Entries: 14 crystals that contain germanium. Columns: minimum direct gaps, as calculated with PW91 in SIESTA 5.4.2. Before these runs, all structures were relaxed using PBEsol. Only the mean atomic mass is not computed here. It is derived from the formula.

```
crystal           minimum direct gap (eV)  mean atomic mass (u)
Si3GeSn2 (Imm2)                     0.267                  65.7
TlAgGe2O6 (R-3)                     0.510                  55.4
SiGe (I-4m2)                        0.618                  50.4
InAgGe2O6 (R-3)                     1.129                  46.4
Zr3GeO8 (P-4m2)                     1.024                  39.5
Ge3N4 (P31c)                        2.303                  39.1
Ge3N4 (Fd-3m)                       2.145                  39.1
Ge3SnO8 (R-3)                       1.040                  38.7
ZrGe3O8 (Cm)                        2.653                  36.4
GeSiC2 (P3m1)                       2.734                  31.2
Mg2ZrGeO6 (Pmm2)                    2.952                  30.8
Si3Ge3N8 (Pm)                       3.490                  29.6
MgGeO3 (C2/c)                       2.775                  29.0
Si2GeO6 (C222)                      4.662                  25.0
```

The minimum direct gap is largest for Si2GeO6 and smallest for Si3GeSn2, at 4.662 eV and 0.267 eV. In most cases a larger minimum direct gap comes with a lower mean atomic mass. Ge3N4 (P31c) and Ge3SnO8 run against this: Ge3N4 (P31c) has the larger minimum direct gap (2.303 eV against 1.040 eV), yet its mean atomic mass is higher, 39.1 u against 38.7 u.